### Volume per atom and density across crystals that contain sulfur

I ran LDA calculations in SIESTA 5.4.2 for 16 crystals that contain sulfur, and the table collects their volume per atom and density. I took the mean atomic mass straight from the formula, not from the calculations.

| crystal | mean atomic mass (u) | volume per atom (Å³) | density (g/cm³) |
|---|---|---|---|
| CdSO4 (Cmcm) | 35 | 11.701 | 4.93 |
| Ta2ZnS4 (P-3m1) | 79 | 16.455 | 8.01 |
| ReWSe2S2 (Pm) | 99 | 17.964 | 9.12 |
| WMo3TeS7 (Pm) | 69 | 18.256 | 6.24 |
| WSeS (Cm) | 98 | 18.551 | 8.80 |
| ZrS2 (fluorite) | 52 | 19.384 | 4.44 |
| Pt2TeSe2S (P3m1) | 118 | 20.000 | 9.79 |
| HgS (P3_121) | 116 | 20.056 | 9.63 |
| Zn3CdS4 (P-43m) | 55 | 20.180 | 4.49 |
| CdZnS2 (Cm) | 60 | 21.363 | 4.70 |
| BePbSeS (P3m1) | 82 | 23.060 | 5.89 |
| Hg2TeS (R-3m) | 140 | 23.073 | 10.09 |
| Ga2In6Se5S3 (Pm) | 82 | 26.375 | 5.19 |
| Pb2SeS (C2/c) | 131 | 26.725 | 8.16 |
| Pb8Se5S3 (P2/m) | 134 | 27.194 | 8.20 |
| BiSbTe2S (C2/m) | 124 | 29.904 | 6.86 |

Crystals with a higher density mostly have a higher mean atomic mass as well, though not in every case. One exception is WSeS: its density is higher than that of BiSbTe2S (8.80 g/cm³ against 6.86 g/cm³), yet its mean atomic mass is lower (98 u against 124 u). Volume per atom: 29.904 Å³ for BiSbTe2S, 18.551 Å³ for WSeS. This is why BiSbTe2S ends up less dense despite its heavier atoms. Density is mass per atom divided by volume per atom, and the volume ratio wins. The highest density in the table belongs to Hg2TeS (10.09 g/cm³), the lowest to ZrS2 (4.44 g/cm³).